Minimum direct gap, ionisation energy and electron affinity of sheets that contain germanium

The minimum direct gap, ionisation energy and electron affinity of 8 sheets that contain germanium were calculated with r2SCAN in VASP, and the results are collected in the following table. The calculations were done on structures relaxed beforehand with a separate method, r2SCAN+rVV10.

```
crystal             form  minimum direct gap (eV)  ionisation energy (eV)  electron affinity (eV)
GeBi2Te4    single layer                      1.3                     5.3                   4.135
Ge2Bi2Se5       2 layers                      0.7                     5.5                   4.750
Sc2Ge2Se5       2 layers                      1.0                     5.9                   4.889
TiGeO3      single layer                      2.3                     6.1                   4.092
GeSnSb4Te8      2 layers                      0.6                     4.7                   4.210
GeSnS3          2 layers                      1.9                     5.7                   3.767
Ge2Sb2Se5   single layer                      0.8                     5.3                   4.543
GeSnBi4Te8      2 layers                      0.9                     5.1                   4.227
```

There is a general tendency for the minimum direct gap to be larger in crystals whose ionisation energy is higher, even if not every pair follows it. One exception is Ge2Bi2Se5 compared with GeSnBi4Te8. Its ionisation energy of 5.5 eV exceeds the 5.1 eV of GeSnBi4Te8, while its minimum direct gap of 0.7 eV is smaller than the 0.9 eV of GeSnBi4Te8.